**Mean nearest-neighbour distance, band gap and density for a set of crystals that contain sulfur**

Using r2SCAN as implemented in VASP 6.6.1, the mean nearest-neighbour distance, band gap and density of 9 crystals that contain sulfur were calculated. The results are shown below. The mean atomic mass is taken from the formula of each crystal, not from the calculations.

| crystal | structure | mean atomic mass (u) | mean nearest-neighbour distance (Å) | band gap (eV) | density (g/cm³) |
|---|---|---|---|---|---|
| Hg3Se2S | P3m1 | 132.0 | 2.62 | 0.00 | 7.691 |
| Sn8Pb2Te8SeS | Cmmm | 124.8 | 3.11 | 0.00 | 6.560 |
| BaSnSO2 | P4/mmm | 64.0 | 2.37 | 0.00 | 5.906 |
| Co9S8 | Fm-3m | 46.3 | 2.13 | 0.00 | 5.699 |
| HfTi7S8 | P-6m2 | 48.1 | 2.48 | 0.00 | 5.266 |
| Ba2Ti2S5O | I4/mmm | 54.7 | 2.46 | 0.00 | 4.375 |
| V3S4 | P6_3/m | 40.2 | 2.33 | 0.00 | 4.034 |
| Zn2BeS3 | Imm2 | 39.3 | 2.19 | 3.52 | 3.686 |
| BeS | rock salt | 20.5 | 2.32 | 1.33 | 2.744 |

In general, the mean nearest-neighbour distance tends to be larger where the mean atomic mass is higher, though not in every case. For BaSnSO2 (mean atomic mass 64.0 u, mean nearest-neighbour distance 2.37 Å) and HfTi7S8 (mean atomic mass 48.1 u, mean nearest-neighbour distance 2.48 Å), the tendency fails: the higher mean atomic mass belongs to BaSnSO2, yet its mean nearest-neighbour distance is smaller. The mean nearest-neighbour distance is largest for Sn8Pb2Te8SeS and smallest for Co9S8, with values of 3.11 Å and 2.13 Å.